Minimum optical phonon frequency and volume per atom for a set of crystals of two elements

The following 11 crystals of two elements were calculated with HISS in the unnamed plane-wave code, and the table gives their minimum optical phonon frequency and volume per atom. Mean atomic masses in the table are derived from the formulae, not from the calculations.

| crystal | structure | min. optical phonon at Γ (cm⁻¹) | mean atomic mass (u) | volume per atom (Å³) |
|---|---|---|---|---|
| Au3N | ReO3 type | 41 | 151 | 19.38 |
| MoAs | P6_3/mmc | 109 | 85 | 15.59 |
| BaO | P6_3/mmc | 83 | 77 | 24.52 |
| BaSi2 | CdI2 type | 141 | 64 | 25.33 |
| MoP | P6_3/mmc | 126 | 63 | 13.94 |
| TiGe | NiAs type | 168 | 60 | 17.60 |
| TiCu | P4/nmm | 190 | 56 | 14.12 |
| MoN | P6_3/mmc | 132 | 55 | 9.67 |
| Zn2Si | antifluorite | 141 | 53 | 16.91 |
| Nb2O5 | C2/m | 133 | 38 | 13.71 |
| Be2Si | antifluorite | 383 | 15 | 12.20 |

In general, the mean atomic mass is lower where the minimum optical phonon frequency is higher. The relation is a tendency, not a rule. A counterexample is TiGe against Nb2O5: its minimum optical phonon frequency is higher (168 cm⁻¹ against 133 cm⁻¹), but its mean atomic mass of 60 u is higher than the 38 u of Nb2O5. A further exception is BaSi2. Its minimum optical phonon frequency is higher than that of MoN (141 cm⁻¹ against 132 cm⁻¹), yet its mean atomic mass is higher (64 u against 55 u). Along MoN 132 cm⁻¹, MoP 126 cm⁻¹, MoAs 109 cm⁻¹, the minimum optical phonon frequency drops from one member to the next.